**Debye temperature, density, bulk modulus and volume per atom of crystals of four elements**

The table lists Debye temperature, density, bulk modulus and volume per atom for 10 crystals of four elements, calculated with PET-MAD-S 1.6+D3(BJ) in UPET 0.3.1.

| crystal | structure | elastic Debye temperature (K) | density (g/cm³) | bulk modulus (GPa) | volume per atom (Å³) |
|---|---|---|---|---|---|
| Zn2Cd4Te3S3 | C2 | 200.9 | 5.4 | 52.1 | 27.3 |
| GaInAg2S4 | I-4 | 206.6 | 4.8 | 61.7 | 22.6 |
| Rb4PdPtC4 | C2/m | 218.9 | 4.5 | 40.0 | 25.4 |
| BaLiTeF | P4/nmm | 258.6 | 5.0 | 40.0 | 24.2 |
| GaIn2SbP2 | P3m1 | 266.8 | 5.1 | 61.0 | 26.2 |
| AlInAsP | Pmm2 | 326.1 | 4.3 | 68.6 | 23.9 |
| V2AlBiO8 | P-1 | 415.4 | 5.8 | 92.3 | 11.2 |
| ZrHf3Si4S4 | I4mm | 459.8 | 7.3 | 135.8 | 16.4 |
| Be2GaCuS4 | I-42m | 479.1 | 3.6 | 91.5 | 16.2 |
| CaAlPO | P6_3mc | 547.9 | 2.7 | 85.1 | 17.2 |

The bulk modulus and the volume per atom largely run against each other: a higher bulk modulus usually comes with a smaller volume per atom. Against this tendency, GaIn2SbP2 has a higher bulk modulus than BaLiTeF (61.0 GPa against 40.0 GPa) and still a larger volume per atom (26.2 Å³ against 24.2 Å³).